### Table of formation energy and band gap for crystals of space group Pmm2 that contain oxygen

The values in the following table are the formation energy and band gap of 15 crystals of space group Pmm2 that contain oxygen. I obtained them from PBEsol calculations carried out in Quantum ESPRESSO. The mean atomic mass in the table is not a result of the calculations. It follows directly from the formula. These calculations say nothing about whether each crystal can be made. Some of them exist only on paper.

```
crystal	formation energy (eV/atom)	band gap (eV)	mean atomic mass (u)
Ba4ZrTi2SnO12	-3.045	2.7	52.3
KGaSeO	-1.151	0.0	50.9
ZrHfNb2O8	-2.973	0.0	48.6
ZnCu3O4	-0.686	0.0	40.0
HfTiW2O10	-2.574	0.2	53.9
KGaTeO	-1.035	0.0	63.1
NbPb2BiO6	-1.652	1.4	81.2
KScTi2O6	-3.055	3.0	27.6
Ti2SnPb3O9	-2.084	2.0	65.3
LiMn2InO4	-1.485	0.0	37.0
Zr2GeSnO8	-2.466	1.0	41.8
Sr2LaTaO6	-3.022	2.4	59.1
Sr2ZrSnO6	-2.826	2.6	48.1
ZrTiPb2O6	-2.468	2.3	64.9
LiInSn2O6	-1.523	0.9	45.5
```

I see a general tendency for the formation energy to be lower in crystals whose band gap is larger. The formation energy of NbPb2BiO6 is higher than that of ZrHfNb2O8 (-1.652 eV/atom against -2.973 eV/atom), even though NbPb2BiO6 has the larger band gap (1.4 eV against 0.0 eV).

Ti2SnPb3O9 and HfTiW2O10 depart from the tendency as well. Although Ti2SnPb3O9 has the larger band gap of the two (2.0 eV versus 0.2 eV), its formation energy (-2.084 eV/atom) is higher than that of HfTiW2O10 (-2.574 eV/atom). Taking only the 5 crystals that contain titanium, I get a mean band gap of 2.0 eV. For the rest the mean is 0.8 eV.